Electron affinity, ionisation energy, band gap and surface energy of films with (100) faces

For 15 films with (100) faces, the electron affinity, ionisation energy, band gap and surface energy were calculated with PBE, using GPAW. The results are given in the following table.

\begin{tabular}{lrrrrrr}
\hline
crystal & crystal structure & film & electron affinity (eV) & ionisation energy (eV) & band gap (eV) & surface energy (J/m²) \\
\hline
SrCaSi(100) & Pnma & 8.1 Å & 2.043 & 2.224 & 0.2 & 0.63 \\
Na2HgO2(100) & I4/mmm & 3.5 Å & 1.462 & 3.112 & 1.6 & 0.33 \\
NaZnSb(100) & P4/nmm & 4.5 Å & 3.050 & 3.420 & 0.4 & 0.33 \\
BaZnPF(100) & P4/nmm & 8.3 Å & 2.584 & 3.780 & 1.2 & 0.55 \\
YCrO3(100) & Pnma & 5.6 Å & 3.337 & 3.927 & 0.6 & 1.36 \\
Cs2Se3(100) & Cmc2\_1 & 8.1 Å & 3.256 & 4.364 & 1.1 & 0.14 \\
SnPb4Te4Se(100) & Imm2 & 4.6 Å & 3.610 & 4.540 & 0.9 & 0.15 \\
K2S3(100) & Cmc2\_1 & 11.0 Å & 3.346 & 4.698 & 1.4 & 0.23 \\
Pd2TeSe3(100) & P2\_1 & 12.1 Å & 4.286 & 4.801 & 0.5 & 0.39 \\
In3AsP2(100) & I-4m2 & 6.4 Å & 4.475 & 5.071 & 0.6 & 0.58 \\
Zn3Te2S(100) & I-4m2 & 6.3 Å & 3.843 & 5.224 & 1.4 & 0.28 \\
Al5P4N(100) & Imm2 & 5.6 Å & 4.873 & 5.356 & 0.5 & 0.91 \\
In2Se3(100) & Imm2 & 8.3 Å & 4.412 & 5.937 & 1.5 & 0.27 \\
AlInO3(100) & C2/m & 19.2 Å & 4.222 & 6.614 & 2.4 & 0.39 \\
HfTiO4(100) & Pmn2\_1 & 5.9 Å & 3.432 & 7.553 & 4.1 & 0.34 \\
\hline
\end{tabular}

Among these crystals, Na2HgO2(100) had the smallest electron affinity (1.462 eV) and Al5P4N(100) the largest (4.873 eV). The electron affinity and the ionisation energy tended to rise together: where the electron affinity was larger, the ionisation energy was usually higher as well. An exception to this tendency was In3AsP2(100): its electron affinity was larger than that of HfTiO4(100) (4.475 eV against 3.432 eV), yet its ionisation energy was lower (5.071 eV against 7.553 eV). A mean electron affinity of 4.370 eV was found for the 3 crystals that contain indium, and one of 3.260 eV for the rest.